Band gap, electron affinity and ionisation energy of films that contain aluminium

The band gap, electron affinity and ionisation energy given below were computed for 10 films that contain aluminium at the HSEsol level, with VASP used for all runs. The structures used were not relaxed with the present method but had been relaxed earlier with PBE.

```
crystal            crystal structure    film  band gap (eV)  electron affinity (eV)  ionisation energy (eV)
AlInSbP(11-20)                  P3m1   4.3 Å            2.4                     3.5                     5.9
AlGaSbAs(11-20)                 P3m1   6.3 Å            1.0                     4.5                     5.5
AlIn2As2P(11-20)                P3m1   8.4 Å            1.9                     3.8                     5.7
AlCuS2(110)                    I-42d   7.6 Å            2.9                     3.6                     6.5
AlP(110)                 zinc blende   3.9 Å            3.0                     3.5                     6.6
Sc2AlN3(10-10)                 P-3m1  13.4 Å            1.8                     2.7                     4.5
ScAlN2(110)                   P4/mmm   4.3 Å            2.1                     2.2                     4.3
GaAlAs2(11-20)                   R3m   4.1 Å            2.4                     3.5                     5.9
AlIn2As3(11-20)                 P3m1   8.5 Å            1.7                     3.9                     5.6
AlGa2Sb2As(11-20)               P3m1   6.5 Å            0.7                     4.6                     5.3
```

Where a crystal has a higher ionisation energy than another, its band gap is in most cases larger as well. A counterexample is given by AlGaSbAs(11-20) and ScAlN2(110). Although AlGaSbAs(11-20) has the higher ionisation energy (5.5 eV against 4.3 eV), a smaller band gap is obtained for it (1.0 eV against 2.1 eV). Of the crystals listed, 3 contain phosphorus. Their mean ionisation energy is 6.1 eV, against 5.4 eV for the remainder.